The densities shown below were not measured but calculated, with revTPSS in VASP, for 15 crystals that contain oxygen. We should keep in mind that the mean atomic mass is fixed by the formula and is therefore not a calculated result.

```
crystal            density (g/cm³)  mean atomic mass (u)
LaScAl2O6 (I-42m)              5.4                    33
ScNbO4 (P-4m2)                 5.2                    34
RbLiSO (P3m1)                  2.5                    35
AlGaCu2O4 (P-3m1)              5.7                    36
Sc3Ga3WO12 (R3)                5.7                    38
Sr2NbAlO6 (I4/m)               5.4                    39
CrWO6 (P4mm)                   5.1                    41
KLaZr2O6 (P4/mmm)              5.3                    46
Sr2ZrO4 (I4/mmm)               5.0                    47
K2NbBiO6 (Fm-3m)               5.6                    48
ZrHfO4 (R-3m)                  8.5                    56
Hf2GeSnO8 (Immm)               8.0                    56
Ag3AsO4 (P-43n)                6.6                    58
NbAlPb2O6 (Fm-3m)              8.6                    63
HfO2 (P4_2/mnm)                9.3                    70
```

Of all the crystals listed, HfO2 has the highest density (9.3 g/cm³) and RbLiSO the lowest (2.5 g/cm³). As a rule of thumb for this table, a higher density mostly comes with a higher mean atomic mass, even if not every pair of crystals follows it. We should not expect the rule to hold for every pair. For AlGaCu2O4 and Sr2ZrO4, the density values are 5.7 g/cm³ and 5.0 g/cm³, so AlGaCu2O4 has the higher one, but the mean atomic mass values are 36 u and 47 u, and the mean atomic mass of AlGaCu2O4 is lower. Why is Sr2ZrO4 less dense than AlGaCu2O4 even though its atoms are heavier? Density is the mean atomic mass divided by the volume per atom, and each atom of Sr2ZrO4 occupies 15.6 Å³, against 10.5 Å³ in AlGaCu2O4. The larger volume per atom accounts for the lower density. We see the same kind of exception when we compare LaScAl2O6 with CrWO6. The density of LaScAl2O6 is higher, 5.4 g/cm³ rather than 5.1 g/cm³, but its mean atomic mass is lower, with 33 u for LaScAl2O6 and 41 u for CrWO6. The atoms of CrWO6 weigh more than those of LaScAl2O6, yet CrWO6 is less dense. The explanation lies in the space they occupy: each atom of CrWO6 has 13.5 Å³, while in LaScAl2O6 it has 10.2 Å³. Since density is mean atomic mass over volume per atom, the extra room outweighs the extra mass. Among the crystals listed, 3 contain hafnium. Their density averages 8.6 g/cm³, compared with 5.5 g/cm³ for the others.